### Table of bulk modulus, Young's modulus and volume per atom for crystals that contain palladium

The table below lists the bulk modulus, Young's modulus and volume per atom of 16 crystals that contain palladium, as calculated with PET-OMat-S in UPET.

| crystal | structure | bulk modulus (GPa) | Young's modulus (GPa) | volume per atom (Å³) |
|---|---|---|---|---|
| PdRuSi2 | Pmn2_1 | 184.7 | 243 | 14.19 |
| PdPtSi | Amm2 | 184.2 | 134 | 14.62 |
| Fe5Co2PdPt2 | P4/mmm | 180.2 | 205 | 12.96 |
| Fe3PdPt3 | R3 | 179.5 | 160 | 14.28 |
| LiPdPt3 | P2_1/m | 172.4 | 178 | 14.88 |
| FePd | WC type | 161.6 | 160 | 13.86 |
| Co3Ni2Pd3 | Pmm2 | 156.4 | 186 | 12.65 |
| CoNiPdIrSi8 | R3m | 151.1 | 107 | 14.43 |
| FePd6Sb | P4/mmm | 149.1 | 135 | 15.66 |
| Cr2Pd3Pt5 | Pm | 147.5 | 197 | 14.96 |
| NiPd2PtSi2Ge2 | Pm | 139.6 | 138 | 15.20 |
| Pd7PtSi4Ge4 | Pm | 134.6 | 122 | 15.90 |
| Li3Al2Pd3 | Pmm2 | 90.8 | 79 | 14.38 |
| PdPb | NiAs type | 78.1 | 47 | 22.81 |
| In4CuPd | P4/mmm | 62.3 | 58 | 22.20 |
| ZrPdTe2S2 | P2/m | 34.5 | 48 | 24.23 |

ZrPdTe2S2 shows the largest volume per atom in the table (24.23 Å³), while the smallest belongs to Co3Ni2Pd3 (12.65 Å³). The bulk modulus and the volume per atom tend to move in opposite directions: where the bulk modulus is higher, the volume per atom is usually smaller.

Not every pair follows this pattern. For PdPtSi the bulk modulus is 184.2 GPa and for Co3Ni2Pd3 it is 156.4 GPa, so PdPtSi has the higher bulk modulus, yet the volume per atom of PdPtSi, 14.62 Å³, is larger than the 12.65 Å³ of Co3Ni2Pd3. Comparing FePd6Sb with Li3Al2Pd3 yields one more exception: the bulk modulus is higher for FePd6Sb (149.1 GPa) than for Li3Al2Pd3 (90.8 GPa), but the volume per atom of FePd6Sb (15.66 Å³) is larger than that of Li3Al2Pd3 (14.38 Å³). Of the crystals in the table, 3 contain cobalt. Their mean volume per atom is 13.35 Å³, and that of the others 16.71 Å³. It should be kept in mind that such calculations do not establish whether every one of these crystals can be made. Some are known only on paper.